# Calculated mean nearest-neighbour distance, density of states near the Fermi level and formation energy of crystals of space group R3m that contain tin

This table gives the mean nearest-neighbour distance, density of states near the Fermi level and formation energy of 11 crystals of space group R3m that contain tin. The values come from PBE calculations run in VASP. The mean atomic mass was taken from the formula, not from the calculations.

```
crystal     mean nearest-neighbour distance (Å)  mean atomic mass (u)  DOS within 0.2 eV of the Fermi level (states/eV per atom)  formation energy (eV/atom)
Hg3Pt2Sn                                  2.781                 185.1                                                       0.46                       -0.09
ZnSnBi2                                   2.830                 150.5                                                       0.18                        0.07
Ge2SnPb2                                  2.745                 135.7                                                       0.24                        0.22
Ga3Pt2Sn                                  2.613                 119.7                                                       0.39                       -0.54
SiSn3                                     2.693                  96.1                                                       0.08                        0.12
Li4Au2SnPb                                2.814                  93.5                                                       0.26                       -0.47
SiGe4Sn5                                  2.633                  91.2                                                       0.16                        0.11
V2GeSn                                    2.417                  73.3                                                       0.91                        0.45
MgSnTeC                                   2.346                  70.7                                                       0.18                        0.29
Si2GeSn                                   2.473                  61.9                                                       0.06                        0.13
Mg2Sn3O5                                  2.118                  48.5                                                       0.20                       -1.57
```

The largest mean nearest-neighbour distance in the table belongs to ZnSnBi2, at 2.830 Å. The smallest belongs to Mg2Sn3O5, at 2.118 Å. The mean nearest-neighbour distance mostly rises with the mean atomic mass. Crystals with a higher mean atomic mass usually show a larger mean nearest-neighbour distance. Against the trend, the mean nearest-neighbour distance of Ge2SnPb2 is smaller than that of Li4Au2SnPb, at 2.745 Å against 2.814 Å. This holds although the mean atomic mass of Ge2SnPb2 is higher, at 135.7 u against 93.5 u.